The table below lists the volumes per atom of 9 crystals of space group C2/m that contain oxygen, calculated at the PBE level with VASP 6.6.1. Mean atomic masses are taken from the formulae rather than from the calculations.

```
crystal  mean atomic mass (u)  volume per atom (Å³)
Li2AlO                   14.2                  12.7
NiO2                     30.2                  11.1
TiO                      31.9                  10.9
Ga2O3                    37.5                  11.0
MgZr2O3                  42.5                  11.4
MgSnO2                   43.8                  12.8
SrO                      51.8                  17.5
Zn3O                     53.0                  13.4
Cd3O4                    57.3                  14.5
```

On the whole, crystals with a larger volume per atom also have a higher mean atomic mass. This does not hold for every pair. Li2AlO has the larger volume per atom (12.7 Å³ against 11.0 Å³ for Ga2O3), yet its mean atomic mass is lower: 14.2 u against 37.5 u. For volume per atom, the extremes are SrO at 17.5 Å³ and TiO at 10.9 Å³, the former being the largest and the latter the smallest in the table. Although the volume per atom of Li2AlO (12.7 Å³) is close to that of MgSnO2 (12.8 Å³), their mean atomic masses differ markedly: 14.2 u against 43.8 u.